### Table of elastic constant C12 and elastic constant C13 for crystals of space group P3m1

The table lists the elastic constant C12 and elastic constant C13 of 12 crystals of space group P3m1, calculated with MACE-MPA-0 in MACE 0.3.16.

<table>
<tr><th>crystal</th><th>C12 (GPa)</th><th>C13 (GPa)</th></tr>
<tr><td>TaCo3Ru2</td><td>182.5</td><td>132.8</td></tr>
<tr><td>ZnPbS2</td><td>25.4</td><td>20.5</td></tr>
<tr><td>Co3Ru2W</td><td>196.4</td><td>152.4</td></tr>
<tr><td>LaLuY2O6</td><td>142.0</td><td>94.8</td></tr>
<tr><td>Mg2HgS3</td><td>41.5</td><td>36.6</td></tr>
<tr><td>Mg3Cd5O8</td><td>66.9</td><td>74.5</td></tr>
<tr><td>MgCd2SnO4</td><td>62.9</td><td>75.8</td></tr>
<tr><td>MgGeN2</td><td>83.3</td><td>69.0</td></tr>
<tr><td>CuGeO2</td><td>124.5</td><td>79.6</td></tr>
<tr><td>Ti2CrCN2</td><td>155.8</td><td>156.6</td></tr>
<tr><td>AlTlAsP</td><td>50.2</td><td>42.8</td></tr>
<tr><td>CoRhRu</td><td>179.2</td><td>138.1</td></tr>
</table>

For most crystals in the table, a higher elastic constant C13 is accompanied by a higher elastic constant C12. An exception to this tendency is MgCd2SnO4: its elastic constant C13 is higher than that of MgGeN2 (75.8 GPa against 69.0 GPa), yet its elastic constant C12 is lower (62.9 GPa against 83.3 GPa). Of the crystals listed, 3 contain ruthenium. Their mean elastic constant C12 is 186.0 GPa, against 83.6 GPa for the remaining entries.